The table below lists formation energy, bulk modulus and volume per atom for 10 crystals of three elements. All values were calculated with PBEsol in the unnamed plane-wave code.

| crystal | structure | formation energy (eV/atom) | bulk modulus (GPa) | volume per atom (Å³) |
|---|---|---|---|---|
| InBiF4 | Cmmm | -2.0385 | 29.91 | 21.219 |
| TaNbC2 | C2/m | -0.6637 | 332.65 | 10.977 |
| Co3Ir2Si10 | R-3m | -0.5557 | 190.15 | 13.552 |
| YB2C2 | P4/mbm | -0.5024 | 186.05 | 9.966 |
| ThNi2H2 | P6/mmm | -0.4469 | 148.65 | 11.023 |
| Ti2RuMo | Heusler | -0.3910 | 209.05 | 14.649 |
| ZrVGe2 | P4/mmm | -0.2583 | 116.02 | 17.725 |
| InB2N3 | P3m1 | -0.1801 | 231.96 | 8.655 |
| In3Sb2As | P3m1 | -0.0820 | 45.76 | 32.462 |
| Ge2SnPb | Pmm2 | 0.1845 | 45.67 | 30.054 |

The largest volume per atom belongs to In3Sb2As, with 32.462 Å³. The smallest belongs to InB2N3, with 8.655 Å³. Volume per atom and bulk modulus mostly move in opposite directions. Where the volume per atom is larger, the bulk modulus is usually lower. Ti2RuMo is one case that doesn't fit. Its volume per atom of 14.649 Å³ is larger than the 9.966 Å³ of YB2C2. Its bulk modulus of 209.05 GPa is higher than the 186.05 GPa of YB2C2. Likewise, In3Sb2As and InBiF4 do not follow it. For volume per atom, In3Sb2As comes out at 32.462 Å³ and InBiF4 at 21.219 Å³, so In3Sb2As has the larger volume per atom. For bulk modulus, In3Sb2As gives 45.76 GPa and InBiF4 gives 29.91 GPa, so the bulk modulus of In3Sb2As is higher. With 10.977 Å³ and 11.023 Å³, TaNbC2 and ThNi2H2 are close in volume per atom. In bulk modulus they are not, at 332.65 GPa against 148.65 GPa.